The following 6 crystals of space group P2/m that contain tungsten are listed with their lattice parameter b, density and lattice parameter c, as calculated in SIESTA with optB88-vdW. Mean atomic mass: from the formula, not from the calculations.

| crystal | mean atomic mass (u) | b (Å) | density (g/cm³) | c (Å) |
|---|---|---|---|---|
| TiTa2W3 | 160 | 4.530 | 15.880 | 7.9062 |
| TaWMo2 | 139 | 4.503 | 14.059 | 5.3143 |
| W3MoSi8 | 73 | 4.599 | 8.647 | 7.9554 |
| PtWSe4 | 116 | 3.602 | 8.461 | 6.5553 |
| WSnSe4 | 103 | 3.655 | 6.785 | 7.0032 |
| WSnSe2S2 | 87 | 3.502 | 6.306 | 6.9112 |

Crystals with a higher density mostly have a larger lattice parameter b as well. TiTa2W3 and W3MoSi8 depart from this. The density of TiTa2W3 is higher (15.880 g/cm³ against 8.647 g/cm³), but its lattice parameter b is smaller (4.530 Å against 4.599 Å). Mean lattice parameter b: 3.586 Å for the 3 crystals that contain selenium, 4.544 Å for the rest.